# Linear thermal expansion coefficient at 300 K and transverse speed of sound for a set of crystals of three elements

Listed here are linear thermal expansion coefficient at 300 K and transverse speed of sound for 18 crystals of three elements. They were obtained from calculations with UPET at the PET-OMAD-S level.

```
crystal                    linear thermal expansion at 300 K (×10⁻⁶/K)  transverse speed of sound (km/s)
Li2HgI4 (P-42m)                                                   43.6                               1.0
SiGe3C4 (P-43m)                                                    3.3                               5.3
KInSe2 (I4/mcm)                                                   35.9                               1.6
ScAl2N3 (P3m1)                                                     3.5                               4.7
InAlSb2 (R3m)                                                      1.5                               2.2
K4ICl3 (Pm-3m)                                                    48.1                               1.9
MgZnSe2 (P-4m2)                                                    6.4                               2.1
LaRu3B2 (P6/mmm)                                                   9.4                               2.9
Cs3RbF4 (Pm-3m)                                                   37.5                               1.6
HfPdSi (Pnma)                                                      8.9                               2.9
K4HgP2 (R-3m)                                                     30.8                               1.7
RbMgF3 (cubic perovskite)                                         20.2                               3.3
BaZn2P2 (I4/mmm)                                                  17.8                               2.5
ScZr3Ru4 (Im-3m)                                                   7.5                               3.0
YTi3N4 (Pm-3m)                                                     8.1                               5.4
BaPb3F8 (Pm-3m)                                                   29.1                               1.7
LiOsO3 (R3c)                                                       7.7                               3.0
Y3PbC (Pm-3m)                                                     11.3                               3.0
```

Of the crystals listed, YTi3N4 has the highest transverse speed of sound, at 5.4 km/s, and Li2HgI4 the lowest, at 1.0 km/s. Crystals with a higher transverse speed of sound tend to have a smaller linear thermal expansion coefficient at 300 K, though not in every case.

RbMgF3 and MgZnSe2 do not follow this tendency. RbMgF3 has the higher transverse speed of sound (3.3 km/s against 2.1 km/s), but its linear thermal expansion coefficient at 300 K (20.2 ×10⁻⁶/K) is larger than that of MgZnSe2 (6.4 ×10⁻⁶/K). A mean transverse speed of sound of 1.7 km/s is found for the 3 crystals that contain potassium, and one of 3.0 km/s for the rest.